**Calculated minimum direct gap and effective electron mass of crystals that contain caesium**

The following minimum direct gap and effective electron mass of 7 crystals that contain caesium come from calculations I ran in FLEUR with LDA. Before these calculations, I relaxed all structures with PBE. Unlike the other columns, the mean atomic mass is fixed by the formula.

```
crystal,structure,mean atomic mass (u),minimum direct gap (eV),electron mass (mₑ)
Cs2IBr,P4/mmm,118,3.37,0.29
CsNaF2,P4/mmm,48,3.87,0.52
CsPbBrCl2,P4/mmm,98,1.71,0.22
CsAgF2,P4/mmm,70,1.61,0.43
CsRbF2,P4/mmm,64,4.81,0.44
CsLuS2,R-3m,93,2.53,0.45
CsKF2,P4/mmm,53,4.75,0.48
```

On the whole, the mean atomic mass falls as the effective electron mass rises, though not for every pair. The tendency does not hold for Cs2IBr and CsPbBrCl2. Although Cs2IBr has the larger effective electron mass, 0.29 mₑ compared with 0.22 mₑ, its mean atomic mass of 118 u is higher than the 98 u of CsPbBrCl2. I find a steady decrease in effective electron mass as one element moves down its group: CsNaF2 0.52 mₑ, CsKF2 0.48 mₑ, CsRbF2 0.44 mₑ.